The values in the table were obtained from PBEsol calculations in VASP and cover the maximum shift of a host atom, outward shift of the neighbours and maximum gap near the Fermi level of 19 point defects in crystals that contain selenium.

| crystal | crystal structure | defect | max. shift of a host atom (Å) | mean outward shift of neighbours (Å) | max. gap near the Fermi level (eV) |
|---|---|---|---|---|---|
| CdSbSe3 | – | Sb vacancy, sheet, cell of 29 atoms | 1.342 | −0.6 | 0.6 |
| Zn3Cd2Te4Se | R3m | Te vacancy (site 4 of 4), cell of 29 atoms | 1.054 | −0.1 | 0.8 |
| Al2GaInSe6 | Pm | Se vacancy (site 5 of 6), cell of 29 atoms | 0.779 | 0.0 | 0.7 |
| Zn2TeSe | P3m1 | Zn-on-Te antisite, cell of 36 atoms | 0.724 | −0.1 | 0.3 |
| RbAuSe | Cmcm | Rb-on-Au antisite, +1.5% biaxial strain in the (001) plane, cell of 24 atoms | 0.636 | 0.6 | 1.6 |
| Zn3SeS2 | P3m1 | S vacancy (site 1 of 2), cell of 23 atoms | 0.616 | −0.2 | 1.2 |
| CsAuSe | Cmcm | Se vacancy, cell of 23 atoms | 0.448 | −0.3 | 1.9 |
| Zn2Cd2SeS3 | P3m1 | Zn vacancy (next to 3 S and 1 Se), cell of 31 atoms | 0.321 | −0.1 | 1.1 |
| Zn2SeS | R3m | S-on-Zn antisite (next to 1 S and 3 Se), cell of 28 atoms | 0.307 | 0.1 | 1.3 |
| AlGaAg2Se4 | I-4 | Ag vacancy (site 2 of 2), cell of 31 atoms | 0.214 | −0.2 | 0.9 |
| ZnCd3SeS3 | R3m | Cd-on-Zn antisite, cell of 32 atoms | 0.171 | 0.2 | 1.0 |
| Na3BiSe4 | I-43m | Se-on-Bi antisite, cell of 32 atoms | 0.166 | −0.2 | 0.9 |
| SnSeS | R3m | S-on-Sn antisite (site 1 of 2), cell of 24 atoms | 0.161 | −0.1 | 0.4 |
| VAlSe4 | I-4 | V-on-Al antisite, +1.2% biaxial strain in the (001) plane, cell of 30 atoms | 0.136 | −0.1 | 0.3 |
| GeSn4Te4Se | R3m | Ge-on-Sn antisite (site 4 of 4), cell of 30 atoms | 0.122 | −0.1 | 0.2 |
| MgSe | wurtzite | Mg vacancy, cell of 35 atoms | 0.116 | −0.1 | 2.3 |
| Zn3Se2S | P3m1 | S-on-Se antisite (site 1 of 2), cell of 24 atoms | 0.109 | −0.1 | 1.3 |
| ZrHfSe2O2 | Pmm2 | Hf-on-Zr antisite, cell of 24 atoms | 0.039 | 0.0 | 0.7 |
| Sn4Se3S5 | Cm | S-on-Se antisite (site 2 of 2), cell of 24 atoms | 0.025 | 0.0 | 0.6 |

The maximum shift of a host atom did not follow the maximum gap near the Fermi level in any clear way across these crystals. In this set, the maximum gap near the Fermi level was largest for the Mg vacancy in MgSe, with 2.3 eV, and smallest for the Ge-on-Sn antisite in GeSn4Te4Se, with 0.2 eV. The 3 crystals that contain tin had a mean maximum gap near the Fermi level of 0.4 eV, against 1.1 eV for the remaining crystals.